**Minimum direct gap and mean nearest-neighbour distance for a set of films that contain hafnium**

For 12 films that contain hafnium, the minimum direct gap and mean nearest-neighbour distance below were computed with PBEsol using VASP.

\begin{tabular}{lrrrr}
\hline
crystal & crystal structure & film & minimum direct gap (eV) & mean nearest-neighbour distance (Å) \\
\hline
Cs2HfCl6(111) & Fm-3m & 11.9 Å & 4.2 & 2.694 \\
HfTiO4(010) & P2\_1/m & 5.8 Å & 4.1 & 1.849 \\
HfSiO4(100) & P4/nbm & 10.1 Å & 3.9 & 1.745 \\
Sr2ZrHfO6(100) & I4/m & 5.7 Å & 3.9 & 2.080 \\
BaLaYHfO6(001) & – & 9 Å, Y at the surface & 3.4 & 2.157 \\
HfO2(100) & – & 9 Å, Hf at the surface & 3.3 & 2.042 \\
Sr2HfSnO6(100) & I4/m & 5.7 Å & 3.1 & 2.078 \\
HfGeO4(100) & I-4m2 & 7.7 Å & 3.1 & 1.866 \\
ZrHfO4(001) & P2\_1 & 10.5 Å & 2.3 & 2.020 \\
HfSnO4(010) & Cmmm & 10.2 Å & 1.4 & 2.017 \\
HfSiC2(11-20) & P3m1 & 8.4 Å & 1.4 & 1.910 \\
Hf3Se2O4(100) & – & 8 Å, Se at the surface & 0.8 & 2.139 \\
\hline
\end{tabular}

The largest mean nearest-neighbour distance belongs to Cs2HfCl6(111) (2.694 Å), the smallest to HfSiO4(100) (1.745 Å). No clear link between mean nearest-neighbour distance and minimum direct gap appears in these values.